# A table of crystals of space group C222 that contain oxygen with their volume per atom, density, lattice parameter b and lattice parameter c

For this exercise, the volume per atom, density, lattice parameter b and lattice parameter c of 6 crystals of space group C222 that contain oxygen were calculated with vdW-DF-cx, using SIESTA, and collected in the table below.

| crystal | volume per atom (Å³) | density (g/cm³) | b (Å) | c (Å) |
|---|---|---|---|---|
| Zr2HfTiO8 | 13.54 | 5.484 | 10.431 | 5.59 |
| Si2GeO6 | 14.70 | 2.821 | 8.962 | 5.71 |
| Si2SnO6 | 16.12 | 3.100 | 9.327 | 5.88 |
| HfSi2O6 | 17.04 | 3.580 | 9.810 | 5.99 |
| TiGe2O6 | 17.64 | 3.025 | 9.726 | 6.11 |
| Ti2GeO6 | 18.65 | 2.615 | 9.595 | 6.21 |

The largest volume per atom in the table belonged to Ti2GeO6, at 18.65 Å³, while Zr2HfTiO8 had the smallest volume per atom, at 13.54 Å³. The ranking by volume per atom reproduced the ranking by lattice parameter c exactly.